## Calculated volume per atom and density for a set of crystals that contain zinc

Using r2SCAN within the unnamed code, we calculated the volume per atom and density of 12 crystals that contain zinc. The results are collected in the table.

| crystal | structure | volume per atom (Å³) | density (g/cm³) |
|---|---|---|---|
| ZnCu | P4/mmm | 12.45 | 8.6 |
| ZnHgO2 | P-4m2 | 14.37 | 8.6 |
| ZnCdSe2 | P-4m2 | 25.68 | 5.4 |
| ZnO | P6_3/mmc | 11.31 | 6.0 |
| MgZnTe2 | R3m | 31.15 | 4.6 |
| ZnSnP2 | I-42d | 22.60 | 4.5 |
| RbZn | CsCl type | 41.30 | 3.0 |
| KZn | Fd-3m | 30.65 | 2.8 |
| ZnSnN2 | P-4m2 | 13.68 | 6.4 |
| ZnGeP2 | chalcopyrite | 19.90 | 4.2 |
| ZnS | P1 | 19.60 | 4.1 |
| Zn2Co | antifluorite | 14.38 | 7.3 |

The volume per atom ranges from 11.31 Å³ for ZnO to 41.30 Å³ for RbZn. With some exceptions, the crystals with a higher density show a smaller volume per atom. One departure from the trend concerns ZnHgO2 and ZnO: the density of ZnHgO2 is higher (8.6 g/cm³ versus 6.0 g/cm³), yet its volume per atom (14.37 Å³) is larger than that of ZnO (11.31 Å³). For ZnHgO2 the mean atomic mass is 74.49 u, whereas for ZnO it is 40.69 u. This difference outweighs the larger volume per atom of ZnHgO2, which is consequently the denser crystal. A comparable exception arises for ZnCdSe2 and ZnS. The higher density belongs to ZnCdSe2 (5.4 g/cm³, compared with 4.1 g/cm³ for ZnS), but the volume per atom of ZnCdSe2, 25.68 Å³, is larger than that of ZnS, 19.60 Å³. Density depends on both mean atomic mass and volume per atom. In the case of ZnCdSe2 and ZnS, the larger volume per atom of ZnCdSe2 is more than offset by its mean atomic mass of 83.93 u, compared with 48.72 u for ZnS, so that ZnCdSe2 is the denser of the two.